Calculated change in volume per atom, maximum gap near the Fermi level and distance to the site's neighbours of point defects in crystals that contain oxygen

Listed below are the change in volume per atom, maximum gap near the Fermi level and distance to the site's neighbours of 8 point defects in crystals that contain oxygen, as calculated with HSE12 in the unnamed code.

| crystal | crystal structure | defect | change in volume (%) | max. gap near the Fermi level (eV) | mean distance to neighbours (Å) |
|---|---|---|---|---|---|
| ZnO | rock salt | Se-doped, cell of 54 atoms | 3.4 | 2.588 | 2.36 |
| Ca3SnO | Pm-3m | Si-doped, cell of 40 atoms | -1.0 | 0.592 | 3.36 |
| Ca2Ta2O7 | Fd-3m | Se-doped, cell of 44 atoms | 3.5 | 3.429 | 2.42 |
| Zn2BiSbO6 | R-3 | Se-doped, cell of 30 atoms | 8.7 | 4.126 | 2.61 |
| Ga2O3 | C2/m | Ca-doped, cell of 30 atoms | 4.6 | 2.331 | 2.14 |
| GaCuO2 | Pna2_1 | Al-doped, cell of 32 atoms | -0.7 | 1.693 | 1.76 |
| LaCuO2 | R-3m | 12.5% Cd | 1.6 | 2.261 | 2.13 |
| BaGeB2O6 | R-3 | 12.5% Al | 2.0 | 6.466 | 1.75 |

As a tendency, change in volume per atom and maximum gap near the Fermi level rise together. Entries with a larger change in volume per atom generally show a larger maximum gap near the Fermi level. One exception is Ca-doped Ga2O3: its change in volume per atom is larger than that of BaGeB2O6 with 12.5% Al (4.6 % against 2.0 %), yet its maximum gap near the Fermi level is smaller, at 2.331 eV against 6.466 eV. The largest maximum gap near the Fermi level in the table belongs to BaGeB2O6 with 12.5% Al, at 6.466 eV, and the smallest to Si-doped Ca3SnO, at 0.592 eV.